For 15 point defects in crystals that contain oxygen, the table gives the outward shift of the neighbours and maximum shift of a host atom as calculated with CHGNet 0.3.0+D3(BJ) using the chgnet package.

```
crystal    crystal structure                                                                  defect  mean outward shift of neighbours (Å)  max. shift of a host atom (Å)
LiCo3O6                 C2/m                              Co vacancy (site 1 of 2), cell of 29 atoms                                 0.129                           1.60
Li2HfWO6                  R3                              Li vacancy (3-fold site), cell of 39 atoms                                 0.115                           1.06
MgZnO2                  P3m1                              Zn vacancy (site 2 of 3), cell of 35 atoms                                 0.243                           0.51
ZnSiO3                   R32                               O vacancy (2-fold site), cell of 39 atoms                                 0.290                           0.29
VAl3O6                    R3                                             V vacancy, cell of 39 atoms                                 0.101                           0.26
LiTaO3                  Cmcm                                            Li vacancy, cell of 29 atoms                                 0.143                           0.24
AlCuMo2O8                 P2                               O vacancy (site 2 of 4), cell of 23 atoms                                 0.096                           0.24
NaCrO2                  R-3m                                            Cr vacancy, cell of 27 atoms                                 0.207                           0.23
HfO2                       –                                      O vacancy, sheet, cell of 35 atoms                                 0.078                           0.17
Li2TaNbO6                 R3                       Ta-on-Li antisite (site 2 of 2), cell of 40 atoms                                -0.071                           0.15
AlInCdO4                Imma                                            In vacancy, cell of 27 atoms                                 0.046                           0.14
NaCoO2                  R-3m                                            Na vacancy, cell of 27 atoms                                 0.032                           0.11
SrTiO3                P4/mmm   Sr vacancy, +1.5% biaxial strain in the (001) plane, cell of 29 atoms                                 0.076                           0.09
Ba2HfTiO6              Fm-3m                                            Hf vacancy, cell of 39 atoms                                 0.078                           0.09
NiO2                   P-3m1  Ni vacancy, −0.5% biaxial strain in the (0001) plane, cell of 26 atoms                                 0.019                           0.04
```

The outward shift of the neighbours and the maximum shift of a host atom mostly rise together across the table. The Sr vacancy in SrTiO3 runs against this: its outward shift of the neighbours is larger than that of the Ta-on-Li antisite in Li2TaNbO6 (0.076 Å against -0.071 Å), yet its maximum shift of a host atom is smaller (0.09 Å against 0.15 Å). The outward shift of the neighbours ranges from -0.071 Å for the Ta-on-Li antisite in Li2TaNbO6 to 0.290 Å for the O vacancy in ZnSiO3.